**Data memo: defect formation energy and maximum shift of a host atom of point defects in crystals that contain lutetium**

For each of 17 point defects in crystals that contain lutetium, the defect formation energy and maximum shift of a host atom were calculated with r2SCAN using the unnamed code and are given in the table below.

```
crystal     crystal structure                                              defect  defect formation energy (eV)  max. shift of a host atom (Å)
ThLuAl6                 P-6m2  Lu-on-Al antisite (12-fold site), cell of 24 atoms                         1.118                          0.248
Lu2O3                    Ia-3                         O vacancy, cell of 39 atoms                         6.993                          0.054
LuScSi2O7                  C2           O vacancy (site 2 of 4), cell of 32 atoms                         6.460                          0.184
LuPd3              Cu3Au type                        Pd vacancy, cell of 31 atoms                         0.476                          0.050
NaLuSeS                I4_1md                         S vacancy, cell of 31 atoms                         5.115                          0.201
LuYB4C4                  P4/m                  Y-on-Lu antisite, cell of 40 atoms                        −0.302                          0.020
SrLu2O4                  Cmcm                 Lu-on-Sr antisite, cell of 28 atoms                         0.797                          0.263
LuTiSi                 P4/nmm                 Si-on-Ti antisite, cell of 24 atoms                         0.213                          0.174
La2Lu2Y2O9               P3m1    Lu-on-Y antisite (site 1 of 2), cell of 45 atoms                         0.220                          0.120
Lu3GaO6                   R-3           O vacancy (site 1 of 2), cell of 39 atoms                         6.237                          0.605
Ba2LuCu3O6             P4/mmm           O vacancy (5-fold site), cell of 47 atoms                         4.498                          0.082
LuVO4                I4_1/amd                         V vacancy, cell of 35 atoms                        17.362                          0.114
LuInPd                  P-62m                 Pd-on-Lu antisite, cell of 27 atoms                         1.636                          0.401
LuSc2F9                  Cmmm                   Lu interstitial, cell of 25 atoms                         1.868                          0.972
LuCu5                   F-43m                 Cu-on-Lu antisite, cell of 24 atoms                         2.643                          0.115
LuTlSe2                  R-3m                        Se vacancy, cell of 27 atoms                         4.111                          0.416
Lu2Si2O7             P4_12_12                        Si vacancy, cell of 43 atoms                        13.568                          1.464
```

The defect formation energy is highest for the V vacancy in LuVO4, at 17.362 eV, and lowest for the Y-on-Lu antisite in LuYB4C4, at −0.302 eV. The data give no clear link between the maximum shift of a host atom and the defect formation energy. Defect energies are for neutral defects, with atoms exchanged with the pure elements.